**Calculation of lattice parameter a, formation energy and density for crystals with the cubic Laves structure**

Below, 14 crystals with the cubic Laves structure are listed together with their lattice parameter a, formation energy and density, which were obtained from r2SCAN calculations in GPAW.

```
crystal,a (Å),formation energy (eV/atom),density (g/cm³)
TiV2,7.11,0.105,5.541
MgZn2,7.28,-0.151,5.342
TiMo2,7.39,-0.003,7.894
CdPd2,7.45,-0.185,10.448
HfMo2,7.55,-0.173,11.413
ZrMo2,7.60,-0.140,8.576
CaPd2,7.69,-0.719,7.401
Au2Bi,8.06,0.018,15.323
KZn2,8.26,0.156,4.010
SrAl2,8.27,-0.286,3.324
YSn2,8.66,-0.217,6.663
NaBi2,9.38,-0.136,7.103
KPb2,9.47,-0.249,7.097
KBi2,9.54,-0.328,6.993
```

- The values show no evident connection between the density and the lattice parameter a.
- A steady rise of the density is found down the group in the series TiMo2 7.894 g/cm³, ZrMo2 8.576 g/cm³, HfMo2 11.413 g/cm³.
- The lowest density was calculated for SrAl2 and the highest for Au2Bi, with values of 3.324 g/cm³ and 15.323 g/cm³ respectively.